Calculated change in volume per atom, density of states near the Fermi level and distance to the site's neighbours of nickel-doped crystals

Calculated values of the change in volume per atom, density of states near the Fermi level and distance to the site's neighbours follow for 10 nickel-doped crystals. The method is r2SCAN, and the program is the unnamed code.

| crystal | crystal structure | defect | change in volume (%) | DOS within 0.4 eV of the Fermi level (states/eV per atom) | mean distance to neighbours (Å) |
|---|---|---|---|---|---|
| CoS | NiAs type | Ni-doped, cell of 36 atoms | 0.4 | 0.609 | 2.40 |
| TaAlCo2 | Heusler | Ni-doped, cell of 32 atoms | 0.3 | 0.199 | 2.58 |
| NbRu3 | P4/mmm | Ni-doped, −1.6% biaxial strain in the (001) plane, cell of 32 atoms | -0.4 | 0.998 | 2.70 |
| TiAlCu2 | Heusler | Ni-doped, cell of 32 atoms | -0.5 | 0.390 | 2.56 |
| Al5Mo | R-3c | Ni-doped, cell of 48 atoms | -0.6 | 0.224 | 2.72 |
| Rh | fcc | Ni-doped, cell of 27 atoms | -0.7 | 1.405 | 2.67 |
| NbN | WC type | Ni-doped, cell of 36 atoms | -0.8 | 0.163 | 2.32 |
| CuAsS | Pnma | Ni-doped, cell of 24 atoms | -1.1 | 0.167 | 2.21 |
| Zr2Rh | I4/mcm | Ni-doped, cell of 24 atoms | -1.2 | 1.184 | 2.76 |
| Sn | diamond | Ni-doped, cell of 32 atoms | -2.5 | 0.265 | 2.47 |

Sorting by the density of states near the Fermi level does not give any clear pattern in the change in volume per atom. In the table, Ni-doped CoS has the largest change in volume per atom, at 0.4 %, and Ni-doped Sn has the smallest change in volume per atom, at -2.5 %.